Listed below are the maximum gap near the Fermi level and change in volume per atom of 10 point defects in crystals that contain oxygen, as calculated with TPSS in VASP.

```
crystal    crystal structure                      defect  max. gap near the Fermi level (eV)  change in volume (%)
HfSiO4                  Cmmm                    12.5% Cl                               2.654                11.914
LuScTi2O7                 C2                       25% V                               2.396                -0.678
Si2GeSnO8               Immm  Ta-doped, cell of 48 atoms                               2.318                 0.260
HfO2                I4_1/amd  Pd-doped, cell of 30 atoms                               2.261                -1.175
Ba2ZrPbO6              Fm-3m  Rb-doped, cell of 40 atoms                               2.235                 0.314
SrTiO3      cubic perovskite  Lu-doped, cell of 40 atoms                               2.101                -1.124
MgZnO2                  C2/m  In-doped, cell of 36 atoms                               1.867                 3.337
SrCu2O2             I4_1/amd                       25% N                               1.157                 0.857
Mg2Zn3O5                 R3m   F-doped, cell of 30 atoms                               1.080                 1.994
MgZn7O8                 P3m1  In-doped, cell of 48 atoms                               0.502                 1.692
```

Looking at the change in volume per atom column, the values range from -1.175 % for Pd-doped HfO2 up to 11.914 % for HfSiO4 with 12.5% Cl. The maximum gap near the Fermi level does not follow the change in volume per atom in any clear way in this set.